## Table of volume per atom and density for crystals that contain antimony

I calculated the volume per atom and density of 11 crystals that contain antimony with r2SCAN in VASP, and the table below lists the results. I did not calculate the mean atomic mass. It comes from the chemical formula alone.

```
crystal       structure  volume per atom (Å³)  density (g/cm³)  mean atomic mass (u)
Ge4Bi3SbTe10         Pm                  33.3              6.4                   129
Ga3In2Sb5           R3m                  31.4              5.5                   105
Ga3InSb4          P-4m2                  30.4              5.5                   101
Ga3In3Sb5P           Pm                  30.3              5.4                    99
AlIn2BSb4            Cm                  29.1              5.4                    94
GaIn2BSb4            Pm                  29.0              5.7                   100
GaSb           wurtzite                  28.8              5.5                    96
AlIn5SbAs3P2         P1                  27.5              5.1                    84
Al6SbAs3P2           Cm                  23.0              3.4                    48
InB4Sb5              Cm                  20.9              6.1                    77
Cu3SbS4              P1                  19.0              4.8                    55
```

Ge4Bi3SbTe10 has the largest volume per atom in the table, 33.3 Å³, and Cu3SbS4 the smallest, 19.0 Å³. I see the mean atomic mass and the volume per atom rising together in most cases: a crystal with a higher mean atomic mass usually has a larger volume per atom.

An exception I find is GaIn2BSb4, whose mean atomic mass (100 u) is higher than that of Ga3In3Sb5P (99 u) while its volume per atom (29.0 Å³) is smaller than that of Ga3In3Sb5P (30.3 Å³). Mean volume per atom: 30.0 Å³ over the 5 crystals that contain gallium, 25.5 Å³ over the rest.